### Band gaps calculated for crystals that contain aluminium

For 10 crystals that contain aluminium, the band gaps were calculated with PBEsol using Quantum ESPRESSO, and the results are collected in the table. Before these calculations, the structures were relaxed with PBE. No calculation was needed for the mean atomic mass, which followed from the formula.

```
crystal               mean atomic mass (u)  band gap (eV)
Al2B3PN4 (Imm2)                      17.34          0.824
Sc3AlB2N6 (Cm)                       22.29          1.559
Al5GaN6 (R3)                         24.06          3.515
Al3GaO6 (R3)                         24.67          4.461
Ti6AlSiC4 (P-6m2)                    32.53          0.000
InAlN2 (R3m)                         42.45          0.693
InAlN2 (R-3m)                        42.45          1.435
Al3Ga4As4N3 (R3m)                    50.11          0.000
AlNi12Si2Ge (I4/mmm)                 53.76          0.000
Al3CuPt (P-3m1)                      67.91          0.000
```

Across the table, the mean atomic mass was generally lower for crystals whose band gap was larger. The tendency did not hold for Al3GaO6 and Al2B3PN4. Although the band gap of Al3GaO6 was larger (4.461 eV, compared with 0.824 eV), its mean atomic mass came out higher (24.67 u, compared with 17.34 u). Among the crystals in the table, 3 contain gallium. Their mean band gap came to 2.659 eV, while the remaining crystals averaged 0.644 eV.